Calculated quantities: minimum direct gap, volume per atom and density. Set: 10 crystals that contain cadmium. Method: r2SCAN-L. Program: VASP. Mean atomic masses are obtained from the formulas, not from the calculations.

```
crystal	minimum direct gap (eV)	volume per atom (Å³)	density (g/cm³)	mean atomic mass (u)
Cd3TeS2 (P3m1)	0.19	28.693	5.10	88.16
Ga2CdGeAs4 (I-42m)	0.20	24.295	5.33	78.02
Ga2CdSiAs4 (I-42m)	0.56	23.623	5.09	72.45
CdSe (zinc blende)	0.84	29.289	5.43	95.69
CdGeP2 (I-42d)	0.99	22.701	4.52	61.75
MgCdSe2 (P-3m1)	1.18	21.943	5.57	73.66
Zn4CdSe3S2 (I-4m2)	1.52	22.633	4.95	67.50
MgCdS2 (P-3m1)	1.84	19.055	4.38	50.21
Sc2CdO4 (R3m)	2.41	13.399	4.72	38.05
Mg4CdSe3S2 (I-4m2)	2.45	24.986	3.39	51.07
```

The largest value of minimum direct gap is found for Mg4CdSe3S2, the smallest for Cd3TeS2. The two values are 2.45 eV and 0.19 eV. On the whole, mean atomic mass decreases as minimum direct gap increases. Entries with a larger minimum direct gap mostly show a lower mean atomic mass. CdSe and Ga2CdGeAs4 deviate from this tendency. CdSe has the larger minimum direct gap of the two (0.84 eV against 0.20 eV), yet its mean atomic mass is higher than that of Ga2CdGeAs4 (95.69 u against 78.02 u).